For 11 crystals of four elements, CP2K 2026.2 calculations at the PBE+D3 level give the effective hole mass and band gap shown below. Structures were relaxed beforehand with PBE+D3(BJ).

\begin{tabular}{lrrr}
\hline
crystal & structure & hole mass (mₑ) & band gap (eV) \\
\hline
Al2SbAsO8 & P222 & 4.9 & 2.4 \\
Ca3Ga2Cl2O5 & I4/mmm & 1.4 & 2.5 \\
Sb4S4I3Br & Pm & 1.0 & 1.4 \\
Al2In4Se3S3 & Cm & 1.0 & 1.3 \\
ZnHgH3F & Amm2 & 0.5 & 1.4 \\
CdHgH3F & Amm2 & 0.5 & 1.2 \\
AlB5PN5 & Amm2 & 0.4 & 0.7 \\
Ga2In4Se3S3 & Cm & 0.4 & 1.1 \\
GaInSeS & R3m & 0.2 & 0.8 \\
Ga8Te3Se3S2 & Cm & 0.2 & 0.6 \\
Ga5In3TeSe7 & Cm & 0.2 & 0.4 \\
\hline
\end{tabular}

The band gap is mostly larger where the effective hole mass is larger. Compare Al2In4Se3S3 with ZnHgH3F. With 1.0 mₑ, Al2In4Se3S3 has the larger effective hole mass (against 0.5 mₑ), yet its band gap of 1.3 eV is smaller than the 1.4 eV of ZnHgH3F. Band gap ranges from 0.4 eV for Ga5In3TeSe7 to 2.5 eV for Ca3Ga2Cl2O5.

Such calculations say nothing about whether every one of these crystals can be made, and some have been described only on paper.